Point defects in crystals that contain sulfur compared by defect formation energy and density of states near the Fermi level

Listed here are 6 point defects in crystals that contain sulfur together with their defect formation energy and density of states near the Fermi level, each obtained from a PBEsol calculation in GPAW 26.7.0.

```
crystal,crystal structure,defect,defect formation energy (eV),DOS within 0.4 eV of the Fermi level (states/eV per atom)
TaS2,–,"Ta vacancy, sheet, cell of 35 atoms",6.239,0.367
Zr2CS,P6_3/mmc,"Zr vacancy, cell of 31 atoms",5.156,0.261
LiTa2S4,–,"Ta vacancy, sheet, cell of 27 atoms",5.106,0.341
ReMoS4,–,"Mo vacancy, sheet, cell of 35 atoms",2.100,0.175
Mg5TeS4,R-3m,"Cu interstitial, cell of 31 atoms",1.812,0.095
KCu4S3,P4/mmm,"S interstitial, cell of 33 atoms",1.471,0.434
```

The density of states near the Fermi level and the defect formation energy show no clear relation in this table. Of the crystals in the table, the Ta vacancy in TaS2 has the highest defect formation energy, at 6.239 eV, and the S interstitial in KCu4S3 has the lowest, at 1.471 eV.

All defects are treated as neutral, with energies given for atoms exchanged with the pure elements.